Crystals that contain titanium: calculated product of resistivity and mean free path, electron mean free path at 300 K and elastic constant C13

In this example we consider 10 crystals that contain titanium. For each of them the product of resistivity and mean free path, electron mean free path at 300 K and elastic constant C13 were calculated at the PBEsol level using the unnamed code, and the results are collected in the following table.

```
crystal            resistivity × mean free path (×10⁻¹⁶ Ω m²)  electron mean free path at 300 K (nm)  C13 (GPa)
YTiGa (P4/nmm)                                           16.6                                   2.24      54.93
Ti3Zn2W (P4/mmm)                                         12.4                                   3.82     110.39
ZrTiGe (P4/nmm)                                          15.3                                   4.01      72.06
TiTaW2 (P4mm)                                             5.7                                   4.03     165.12
TiTa3N2 (P3m1)                                           10.8                                   6.12     190.36
TiAlC2 (R-3m)                                             8.5                                   6.85     164.22
TiWGe2 (P4mm)                                            11.7                                   7.01     118.60
TiAl2Ru3 (P4/mmm)                                         7.6                                   8.07     152.36
TiMo2 (I4/mmm)                                            7.4                                   9.71     127.81
Hf2TiC2N (P3m1)                                          14.2                                  10.24     133.39
```

There is a general tendency for the product of resistivity and mean free path to be smaller where the elastic constant C13 is higher. The tendency does not hold for every pair. Compare TiTa3N2 and TiMo2: TiTa3N2 has the higher elastic constant C13 (190.36 GPa against 127.81 GPa), while its product of resistivity and mean free path is larger (10.8 ×10⁻¹⁶ Ω m² against 7.4 ×10⁻¹⁶ Ω m²). Of the crystals in the table, TiTa3N2 has the highest elastic constant C13, 190.36 GPa, and YTiGa has the lowest, 54.93 GPa.